What follows is a table of 13 crystals of space group C2/m with their mean nearest-neighbour distance, shear modulus and maximum zone-centre phonon frequency without LO shift. None of the values is measured. All were calculated at the PET-MAD-S 1.6 level using UPET.

| crystal | mean nearest-neighbour distance (Å) | shear modulus (GPa) | max. phonon at Γ, no LO shift (cm⁻¹) |
|---|---|---|---|
| K5Br2Cl3 | 3.172 | 10.51 | 156 |
| K2SiPbTe4 | 3.042 | 13.11 | 236 |
| Ge4Sn3Te7 | 2.990 | 26.98 | 143 |
| W3Mo4 | 2.735 | 107.19 | 217 |
| TiNbAl6 | 2.704 | 92.25 | 349 |
| CuAu2Pt3 | 2.700 | 49.28 | 197 |
| Ti3Mo5 | 2.685 | 59.49 | 272 |
| Cu5AuSn6 | 2.598 | 27.78 | 220 |
| Lu3InN4 | 2.342 | 124.96 | 587 |
| AlWS4 | 2.312 | 43.64 | 447 |
| Y2Sc3AlN6 | 2.216 | 132.23 | 652 |
| Ti4CN3 | 2.115 | 164.13 | 638 |
| Si2GeSnO8 | 1.820 | 157.33 | 869 |

- The shear modulus spans from 10.51 GPa for K5Br2Cl3 up to 164.13 GPa for Ti4CN3.
- As a rule, though not a strict one, the crystals with a higher shear modulus are those with a smaller mean nearest-neighbour distance.
- One exception is W3Mo4 compared with Cu5AuSn6. Although the shear modulus of W3Mo4 is higher, at 107.19 GPa against 27.78 GPa, its mean nearest-neighbour distance of 2.735 Å is larger than the 2.598 Å of Cu5AuSn6.
- Among the crystals, 3 contain nitrogen. Their mean shear modulus is 140.44 GPa, whereas that of the others is 58.76 GPa.